For 15 crystals of space group P-42m, the bulk modulus, density, elastic constant C44 and minimum optical phonon frequency were computed with PET-OMat-S in UPET 0.3.1. The table shows them.

| crystal | bulk modulus (GPa) | density (g/cm³) | C44 (GPa) | min. optical phonon at Γ (cm⁻¹) |
|---|---|---|---|---|
| CaCdCu4Sn2S8 | 60.0 | 4.2 | 16.26 | 43.05 |
| Al5Au4Sn3 | 80.9 | 8.4 | 20.70 | 55.45 |
| Zn2CdHgTe4 | 37.9 | 6.0 | 24.29 | 27.29 |
| In4SbAs2P | 46.1 | 5.2 | 32.52 | 49.01 |
| MgCdCu4Sn2S8 | 63.2 | 4.3 | 32.70 | 50.33 |
| Ga2FeS4 | 48.4 | 3.6 | 33.59 | 94.89 |
| AlIn7P8 | 61.3 | 4.4 | 43.57 | 59.92 |
| Al4SbAs2P | 64.1 | 3.5 | 47.35 | 80.63 |
| Y2ScGaN4 | 122.0 | 4.6 | 48.26 | 132.00 |
| Si14SnPb | 76.0 | 3.4 | 58.18 | 65.59 |
| Al4As2PN | 88.5 | 3.3 | 64.90 | 107.47 |
| Si14SnC | 89.4 | 2.8 | 69.55 | 84.75 |
| ZnGa6SiN8 | 169.3 | 5.6 | 143.68 | 139.86 |
| B4As2PN | 164.4 | 4.4 | 157.99 | 203.61 |
| GeSnC14 | 285.4 | 4.9 | 273.74 | 199.86 |

The elastic constant C44 is highest for GeSnC14 (273.74 GPa) and lowest for CaCdCu4Sn2S8 (16.26 GPa). There is a tendency for the elastic constant C44 to be higher in crystals whose minimum optical phonon frequency is higher. Ga2FeS4 and Si14SnPb go against this. The minimum optical phonon frequency of Ga2FeS4 is higher (94.89 cm⁻¹ against 65.59 cm⁻¹), but its elastic constant C44 is lower (33.59 GPa against 58.18 GPa). For B4As2PN and GeSnC14, the minimum optical phonon frequency hardly differs (203.61 cm⁻¹, 199.86 cm⁻¹), while the elastic constant C44 does (157.99 GPa, 273.74 GPa).